### How crystals that contain tantalum differ in volume per atom and density

None of the values below were measured. The volume per atom and density of these 14 crystals that contain tantalum were calculated with PBEsol in GPAW. Mean atomic mass comes straight from the formula rather than from the calculations.

| crystal | volume per atom (Å³) | mean atomic mass (u) | density (g/cm³) |
|---|---|---|---|
| Ta3Al (R-3m) | 17.2 | 142.46 | 13.780 |
| ScTaGe4 (F222) | 16.5 | 86.07 | 8.641 |
| TaV (R-3m) | 16.0 | 115.95 | 12.002 |
| TaNb3AsP3 (Pmm2) | 15.9 | 78.44 | 8.182 |
| TaAl6W (P-6m2) | 15.4 | 65.84 | 7.099 |
| TaSiP (P4/nmm) | 14.9 | 80.00 | 8.930 |
| HfTaNi2 (P4/mmm) | 14.9 | 119.21 | 13.324 |
| HfTiTa2Si8 (P2) | 14.6 | 67.74 | 7.710 |
| TaMoN2 (P3m1) | 12.3 | 76.23 | 10.303 |
| HfTaO4 (P-42_1m) | 12.2 | 70.57 | 9.638 |
| Ta6C5 (C2/m) | 11.8 | 104.16 | 14.615 |
| ZrTaC2 (Imma) | 11.7 | 74.05 | 10.482 |
| TiTa2VC4 (P2/m) | 10.2 | 63.59 | 10.338 |
| TaV3B4 (Cm) | 9.5 | 47.13 | 8.205 |

As a rule, mean atomic mass and density rise together in this table. Not every pair fits. With a mean atomic mass of 78.44 u, TaNb3AsP3 is ahead of TiTa2VC4 at 63.59 u, but its density of 8.182 g/cm³ is lower than the 10.338 g/cm³ of TiTa2VC4. Heavier atoms would normally mean higher density, but TaNb3AsP3 is less dense than TiTa2VC4 because its atoms take up more room, 15.9 Å³ each against 10.2 Å³. Ta6C5 tops the list for density with 14.615 g/cm³, while TaAl6W comes last with 7.099 g/cm³.